For 11 crystals of four elements, we calculated the minimum direct gaps with LDA, using FLEUR MaX-R8.1. The results are collected in the table below. All structures used here were relaxed beforehand with r2SCAN. The column for the mean atomic mass is derived from the formula rather than from the calculations. These results do not indicate whether the crystals can all be made. Some of them have so far existed only on paper.

| crystal | structure | minimum direct gap (eV) | mean atomic mass (u) |
|---|---|---|---|
| Mg2GeSnO6 | C2/m | 2.410 | 33.6 |
| KLaTi2O6 | P4/mmm | 1.982 | 37.0 |
| Zn2SiSnO6 | P2_1/c | 2.219 | 37.4 |
| Y3Sc2AlN6 | P2/m | 0.165 | 39.0 |
| Y3Sc2InN6 | P2/m | 0.466 | 46.3 |
| Sr2AlBiO6 | Fm-3m | 0.218 | 50.7 |
| Al2InAsP2 | I-4m2 | 1.573 | 50.9 |
| YGaIn2N4 | Pm | 0.721 | 55.5 |
| Ba2TaInO6 | Fm-3m | 4.245 | 66.6 |
| Bi4TeSO4 | Cmmm | 1.055 | 106.0 |
| CsSnIBr2 | P4/mmm | 0.299 | 107.7 |

The largest minimum direct gap in the table belongs to Ba2TaInO6 (4.245 eV), and the smallest to Y3Sc2AlN6 (0.165 eV). No systematic connection between the minimum direct gap and the mean atomic mass is apparent in these results. The 6 crystals that contain oxygen have a mean minimum direct gap of 2.022 eV, the others one of 0.645 eV.